The volume per atom and density listed here for 9 crystals of three elements are calculated values. We obtained them with PBEsol in Quantum ESPRESSO 7.5.

| crystal | volume per atom (Å³) | density (g/cm³) |
|---|---|---|
| NbWC2 (P4/mmm) | 10.58 | 11.80 |
| Sr2SeS (P4/mmm) | 28.18 | 4.22 |
| Zr2Ti3Nb (P-6m2) | 18.46 | 6.28 |
| Ge3SeS2 (P-3m1) | 19.79 | 5.05 |
| NbGa10Mo (R-3) | 15.89 | 7.72 |
| InAlN2 (Cm) | 12.81 | 5.50 |
| TiWO4 (Pmmm) | 10.79 | 7.58 |
| Hf4BC3 (Pm-3m) | 12.56 | 12.57 |
| MnCdSe2 (Cm) | 25.76 | 5.24 |

The density ranges from 4.22 g/cm³ for Sr2SeS to 12.57 g/cm³ for Hf4BC3. Across the table, a larger volume per atom tends to go with a lower density. Zr2Ti3Nb and InAlN2 are an example where the tendency fails: the volume per atom of Zr2Ti3Nb is larger (18.46 Å³ against 12.81 Å³), and still its density, 6.28 g/cm³, is higher than the 5.50 g/cm³ found for InAlN2. Although its atoms take up more room, Zr2Ti3Nb is the denser of the two. This is because the mean atomic mass of Zr2Ti3Nb is 69.83 u, compared with 42.45 u for InAlN2. The mean density is 4.84 g/cm³ among the 3 crystals that contain selenium and 8.57 g/cm³ among the others. NbWC2 (10.58 Å³) and TiWO4 (10.79 Å³) are close in volume per atom, but their densities differ clearly, at 11.80 g/cm³ and 7.58 g/cm³.